Calculated values of outward shift of the neighbours, maximum shift of a host atom and defect formation energy for 11 tungsten vacancies are given below. All runs used rev-vdW-DF2 in VASP 6.6.1.

| crystal | crystal structure | defect | mean outward shift of neighbours (Å) | max. shift of a host atom (Å) | defect formation energy (eV) |
|---|---|---|---|---|---|
| WMoTeS3 | P3m1 | W vacancy, cell of 23 atoms | -0.02 | 0.326 | 3.081 |
| W3Se2S4 | Cm | W vacancy (next to 5 S and 1 Se), cell of 26 atoms | 0.00 | 0.178 | 6.078 |
| W2SeS3 | P3m1 | W vacancy (next to 6 S), cell of 23 atoms | 0.02 | 0.086 | 6.146 |
| WSe2 | P6_3/mmc | W vacancy, +0.5% biaxial strain in the (0001) plane, cell of 23 atoms | -0.03 | 0.057 | 4.611 |
| W3MoTe4Se4 | P3m1 | W vacancy (next to 6 Se), cell of 35 atoms | 0.06 | 0.107 | 4.391 |
| WMoTeSe3 | P3m1 | W vacancy, cell of 23 atoms | 0.00 | 0.356 | 2.968 |
| WMoTe2Se2 | P3m1 | W vacancy, cell of 23 atoms | 0.00 | 0.364 | 2.973 |
| W2Mo2Te5Se3 | P3m1 | W vacancy (next to 6 Te), cell of 35 atoms | -0.09 | 0.111 | 2.621 |
| NbW2SnS8 | P-6m2 | W vacancy, cell of 35 atoms | 0.07 | 0.321 | 5.053 |
| W2Se3S | Pmn2_1 | W vacancy (next to 3 S and 3 Se), cell of 23 atoms | 0.02 | 0.425 | 4.914 |
| W2Mo2Te7S | Pm | W vacancy (10-fold site), cell of 23 atoms | -0.42 | 0.429 | 2.677 |

A higher defect formation energy tended to go with a larger outward shift of the neighbours in this table. Against this tendency, the outward shift of the neighbours of the W vacancy in W3Se2S4 (0.00 Å) was smaller than that of the W vacancy in W3MoTe4Se4 (0.06 Å), even though the W vacancy in W3Se2S4 had the higher defect formation energy (6.078 eV against 4.391 eV). The comparison of the W vacancy in WSe2 with the W vacancy in WMoTeSe3 likewise gave an exception. With 4.611 eV, the W vacancy in WSe2 had the higher defect formation energy (2.968 eV for the W vacancy in WMoTeSe3), but its outward shift of the neighbours (-0.03 Å) was smaller than that of the W vacancy in WMoTeSe3 (0.00 Å).

All defects were treated as neutral, and the energies refer to atoms exchanged with the pure elements.